# Calculated density and mean nearest-neighbour distance for crystals that contain tellurium

This table covers density and mean nearest-neighbour distance for 17 crystals that contain tellurium. The numbers come from calculations. They were run in SevenNet 0.13.0 with SevenNet-l3i5+D3(BJ). The atomic mass column needs no calculation. The formula fixes it.

\begin{tabular}{lrrr}
\hline
crystal & density (g/cm³) & mean nearest-neighbour distance (Å) & mean atomic mass (u) \\
\hline
Bi8Te9 (R-3m) & 8.18 & 3.099 & 165.90 \\
Bi2TeSe2 (R-3m) & 7.74 & 2.950 & 140.70 \\
Bi2Sb2Te5S (P1) & 7.05 & 2.940 & 133.15 \\
Bi2Sb2Te3Se3 (C2/m) & 7.09 & 2.892 & 128.12 \\
Sb2Te3 (Pnma) & 6.58 & 2.932 & 125.26 \\
ZnCd3Te4 (Cm) & 5.72 & 2.742 & 114.13 \\
MgZnHgTe3 (C222) & 5.81 & 2.719 & 112.18 \\
MgZnHgTe3 (Imm2) & 5.79 & 2.720 & 112.18 \\
BiSb2AsTe4S2 (Cm) & 6.31 & 2.736 & 110.19 \\
In2TeSe (P6\_3mc) & 5.52 & 2.761 & 109.05 \\
In8Te3Se3S2 (Pm) & 5.34 & 2.677 & 100.15 \\
Mg3Zn3Hg4Te6S4 (Pm) & 5.74 & 2.593 & 98.26 \\
Ga2TeSe (P-6m2) & 5.17 & 2.515 & 86.50 \\
Mg5CdTe6 (Cm) & 4.16 & 2.778 & 83.29 \\
Al2Ga6TeSe7 (P3m1) & 4.72 & 2.479 & 72.04 \\
Al4Te2SeS (P3m1) & 3.55 & 2.525 & 59.27 \\
Mg7ZnTeSeS6 (Cm) & 2.81 & 2.443 & 39.65 \\
\hline
\end{tabular}

Bi8Te9 has the largest mean nearest-neighbour distance in the table, at 3.099 Å. Mg7ZnTeSeS6 has the smallest, at 2.443 Å. There is a trend here. Where the mean atomic mass is higher, the mean nearest-neighbour distance is mostly larger as well. Not every pair fits. MgZnHgTe3 (C222) has the higher mean atomic mass, 112.18 u compared with 83.29 u for Mg5CdTe6. Its mean nearest-neighbour distance, 2.719 Å, is smaller than the 2.778 Å of Mg5CdTe6.